## Films that contain oxygen: calculated mean nearest-neighbour distance, electron affinity, band gap and ionisation energy

The table contains 20 films that contain oxygen. For each crystal it shows the mean nearest-neighbour distance, electron affinity, band gap and ionisation energy, calculated with PBEsol in the unnamed plane-wave code.

```
crystal,crystal structure,film,mean nearest-neighbour distance (Å),electron affinity (eV),band gap (eV),ionisation energy (eV)
CaWO4(101),I4_1/a,4.7 Å,1.85,2.30,5.03,7.33
LaOF(0001),R-3m,13.4 Å,2.43,1.62,4.01,5.64
HfO2(110),Pca2_1,10.9 Å,2.04,1.81,3.88,5.69
LaScO3(001),Pnma,11.3 Å,2.11,1.95,3.63,5.58
MgTa2O6(010),Pmn2_1,11.0 Å,1.90,3.64,3.62,7.26
NaTaO3(11-20),R3c,11.0 Å,1.98,3.51,3.04,6.54
AlBiO3(11-20),R-3,5.0 Å,1.90,3.18,2.74,5.92
Ba3Lu2O6(101),I4/mmm,8.4 Å,2.23,1.44,2.73,4.16
Sr3Al2O6(101),I4/mmm,3.7 Å,1.99,2.22,2.71,4.93
SrCaTi2O6(100),I-42m,10.8 Å,1.97,3.68,2.64,6.32
Li2ScInO4(100),I-4m2,10.6 Å,2.10,2.71,2.62,5.33
ZrTiO4(100),–,"10 Å, O at the surface",1.93,4.02,2.40,6.42
TiO2(100),P2_1/c,9.4 Å,1.87,5.26,2.34,7.60
InBiO3(11-20),R3c,11.7 Å,2.13,3.77,2.13,5.91
GeO2(100),rutile,17.7 Å,1.87,6.40,1.85,8.25
GaInO3(0001),R-3,14.1 Å,1.99,4.49,1.74,6.22
HfSnO4(100),Cmmm,10.2 Å,2.02,6.14,1.17,7.31
Ba4P2O(110),Cmce,16.2 Å,2.78,1.51,1.06,2.57
Zn2CuAs2O8(001),P-1,12.6 Å,1.75,6.42,0.74,7.16
Mg9Zn4Sn2O15(100),–,"13 Å, Sn at the surface",2.04,4.28,0.72,5.00
```

The table shows a tendency for the electron affinity to increase with the ionisation energy. Some crystals do not fit this tendency. CaWO4(101) and Mg9Zn4Sn2O15(100) do not follow this tendency. CaWO4(101) has the higher ionisation energy (7.33 eV against 5.00 eV), but its electron affinity is smaller (2.30 eV against 4.28 eV). Of all crystals in the table, Zn2CuAs2O8(001) has the largest electron affinity and Ba3Lu2O6(101) the smallest. Although Sr3Al2O6(101) and Mg9Zn4Sn2O15(100) are almost equal in ionisation energy (4.93 eV, 5.00 eV), they differ clearly in electron affinity (2.22 eV, 4.28 eV).